For 8 crystals that contain germanium, the volume per atom and formation energy given below were calculated with MACE-MPA-0 using MACE.

| crystal | structure | volume per atom (Å³) | formation energy (eV/atom) |
|---|---|---|---|
| Hf2TiGeO8 | P-42m | 10.493 | -3.075 |
| CoNiPd2Si2Ge2 | Pm | 14.114 | -0.385 |
| CoPdPt2Si2Ge2 | Pm | 14.985 | -0.521 |
| Ti2Ge2TeO | P4mm | 16.592 | -0.731 |
| GeSb | rock salt | 24.560 | 0.135 |
| Ge4Te3S | R3m | 26.673 | -0.137 |
| SiGe4Sn3 | P-43m | 26.817 | 0.064 |
| GeSnSb2Te3Se2 | Cm | 31.776 | -0.178 |

Volume per atom and formation energy tend to rise together, a larger volume per atom mostly going with a higher formation energy. The tendency does not hold for GeSnSb2Te3Se2 and GeSb: the volume per atom of GeSnSb2Te3Se2 is larger (31.776 Å³ against 24.560 Å³), while its formation energy is lower (-0.178 eV/atom against 0.135 eV/atom).